Table of volume per atom and lattice parameter c for crystals of space group R-3

Below are 11 crystals of space group R-3. For each, the volume per atom and lattice parameter c were calculated. The calculations used revTPSS in VASP.

```
crystal,volume per atom (Å³),c (Å)
Li2TaAsO6,9.74,13.33
Li2TaVO6,10.01,13.57
Li2TaSbO6,10.63,13.71
AlGaF6,11.32,12.88
LiNbO3,11.38,14.32
LiBiO3,12.63,14.53
LiPtF6,12.74,13.63
Ba2TaBiO6,15.94,14.76
ScInB2S6,19.45,18.68
YScB2S6,20.64,19.34
LaScB2S6,22.09,20.22
```

For LaScB2S6, the volume per atom is 22.09 Å³. No other crystal here reaches that. At the other end stands Li2TaAsO6, with 9.74 Å³. Where the lattice parameter c is larger, the volume per atom is mostly larger too. Li2TaVO6 and AlGaF6 break the tendency. With 13.57 Å, the lattice parameter c of Li2TaVO6 is larger than the 12.88 Å of AlGaF6. Its volume per atom, 10.01 Å³, is smaller than the 11.32 Å³ of AlGaF6. Split the table in two. The 3 crystals that contain sulfur average 20.73 Å³ in volume per atom. The others average 11.80 Å³.

Whether all of these crystals can be made is not shown by such calculations. Some have never been more than hypothetical.